Below are the outward shift of the neighbours, maximum shift of a host atom and defect formation energy of 12 point defects in crystals that contain mercury. The calculations used PET-MAD-S 1.6 as implemented in UPET 0.3.1.

```
crystal     crystal structure                                                                                    defect  mean outward shift of neighbours (Å)  max. shift of a host atom (Å)  defect formation energy (eV)
ZnHg4Se5                  R3m                                                Se vacancy (site 3 of 5), cell of 29 atoms                                 -0.24                          2.027                          1.63
Zn2HgSeS2                P3m1                                      Se vacancy (next to 1 Hg and 3 Zn), cell of 35 atoms                                 -0.25                          1.821                          2.46
HgPbTeS                   R3m                                                               S vacancy, cell of 31 atoms                                 -0.28                          1.225                          0.75
Zn5HgTe6                 P3m1                                                Te vacancy (site 4 of 6), cell of 35 atoms                                 -0.47                          0.793                          1.61
Hg4TeS3                 P-43m                                                              Hg vacancy, cell of 31 atoms                                 -0.20                          0.613                          1.45
Hg2SeS                   P3m1                                                              Se vacancy, cell of 35 atoms                                  0.55                          0.562                          1.93
ZnHg2Te3                   C2  Zn-on-Te antisite (4-fold site), −2% biaxial strain in the (100) plane, cell of 24 atoms                                  0.04                          0.347                          1.36
HgSe                    I-4m2                    Hg vacancy, −0.75% biaxial strain in the (001) plane, cell of 31 atoms                                 -0.28                          0.279                          1.25
LiHg2Bi               Heusler                                                       Li-on-Hg antisite, cell of 32 atoms                                  0.12                          0.234                         -0.67
Sr3Hg2                 P4/mbm                                                Sr vacancy (6-fold site), cell of 29 atoms                                  0.09                          0.173                          1.63
Cu2HgSnSe4              I-42m                                                       Se-on-Sn antisite, cell of 32 atoms                                  0.03                          0.091                          2.27
Cd5HgS6                  P3m1                                         Hg-on-Cd antisite (site 4 of 5), cell of 36 atoms                                  0.02                          0.038                          1.23
```

In this table the maximum shift of a host atom and the defect formation energy show no clear relation. The defect formation energy ranges from -0.67 eV for the Li-on-Hg antisite in LiHg2Bi to 2.46 eV for the Se vacancy in Zn2HgSeS2.

Only neutral defects are considered. Their energies assume that atoms are exchanged with the pure elements.